A table of minimum direct gaps for crystals of space group Ama2

For 8 crystals of space group Ama2, the minimum direct gaps were computed with HSE06. The program used was VASP 6.6.1. The table summarises the results. It should be mentioned that the crystal structures were taken from an earlier relaxation with r2SCAN. We should point out that the mean atomic mass is simply obtained from the formula and was not calculated.

| crystal | minimum direct gap (eV) | mean atomic mass (u) |
|---|---|---|
| CdCu2SnTe4 | 0.5 | 108.58 |
| CdCu2GeTe4 | 0.4 | 102.82 |
| CdCu2SiTe4 | 1.1 | 97.25 |
| ZnCu2GeTe4 | 0.4 | 96.94 |
| Ag2HgSnS4 | 0.7 | 82.91 |
| CdAg2SnS4 | 1.1 | 71.89 |
| ZnAg2SnS4 | 1.2 | 66.01 |
| MgAg2SnS4 | 1.5 | 60.87 |

The table suggests an inverse connection between minimum direct gap and mean atomic mass. Crystals with a larger minimum direct gap usually show a lower mean atomic mass. The trend does not hold for CdCu2SnTe4 and ZnCu2GeTe4. Although the minimum direct gap of CdCu2SnTe4 is larger (0.5 eV compared with 0.4 eV), its mean atomic mass of 108.58 u is higher than the 96.94 u of ZnCu2GeTe4. If we separate the 4 crystals that contain sulfur from the rest, we find an average minimum direct gap of 1.1 eV for this group and 0.6 eV for the remaining crystals. The series CdCu2SiTe4 1.1 eV, CdCu2GeTe4 0.4 eV, CdCu2SnTe4 0.5 eV is instructive. Only one element changes, moving down a group of the periodic table, but the minimum direct gap does not change in one direction throughout.